Maximum atomic spin moment and formation energy calculated for crystals that contain lithium

We consider 12 crystals that contain lithium. Their maximum atomic spin moment and formation energy were calculated at the PBE+U level with VASP and are listed in the table.

```
crystal     structure  max. spin moment of an atom (μB)  formation energy (eV/atom)
Li2MnF4        P4_322                              4.67                       −3.08
NaLi2MnF6      P2_1/c                              3.83                       −3.01
LiTl2CoF6        C2/c                              3.25                       −2.37
LiAl3Co2O8        R3m                              2.69                       −2.57
LiVSnF6          P312                              1.89                       −3.01
Li3NiB3O7         P-1                              1.79                       −2.52
Li2NiOF2       P4/nmm                              1.75                       −2.51
KLi7Ni2O6        C2/m                              1.63                       −1.73
LiVOF3           P2_1                              1.08                       −3.00
NaLiV4O10          Pm                              1.02                       −2.40
Na4Li2VO5        Cmcm                              1.01                       −1.94
LiCo2AgO4    P6_3/mmc                              0.00                       −1.30
```

Crystals with a larger maximum atomic spin moment tend to have a lower formation energy, although the trend is not strict. An example that departs from the trend is LiTl2CoF6. Its maximum atomic spin moment of 3.25 μB lies above the 1.08 μB of LiVOF3, yet its formation energy is higher: −2.37 eV/atom against −3.00 eV/atom. The values of the formation energy span a range between Li2MnF4, at −3.08 eV/atom, and LiCo2AgO4, at −1.30 eV/atom. A mean formation energy of −2.83 eV/atom is found for the 6 crystals that contain fluorine, compared with −2.08 eV/atom for the rest.